## Computed density of states near the Fermi level and work function for films with (10-10) faces

Listed below are the density of states near the Fermi level and work function of 9 films with (10-10) faces. All values were calculated with PBEsol in VASP 6.6.1.

\begin{tabular}{lrrrr}
\hline
crystal & crystal structure & film & DOS within 0.2 eV of the Fermi level (states/eV per atom) & work function (eV) \\
\hline
CaLi2(10-10) & – & 11 Å, Ca at the surface & 0.77 & 2.8 \\
LuY(10-10) & R-3m & 7.0 Å & 1.98 & 3.2 \\
Ti4GaSn(10-10) & – & 8 Å, Sn at the surface & 1.36 & 4.3 \\
Hf3As2S3(10-10) & P-62m & 18.5 Å & 0.15 & 4.3 \\
PdTe2(10-10) & CdI2 type & 17.5 Å & 0.45 & 4.8 \\
ReB2(10-10) & P6\_3/mmc & 10.0 Å & 0.28 & 4.9 \\
Al7Pt6Si2(10-10) & – & 11 Å, Si at the surface & 0.32 & 4.9 \\
FePd(10-10) & NiAs type & 6.9 Å & 0.84 & 4.9 \\
CuPt(10-10) & R-3m & 5.4 Å & 0.81 & 5.2 \\
\hline
\end{tabular}

Among these crystals, CuPt(10-10) has the largest work function, at 5.2 eV, and CaLi2(10-10) the smallest work function, at 2.8 eV. In this set, the work function does not follow the density of states near the Fermi level in any clear way.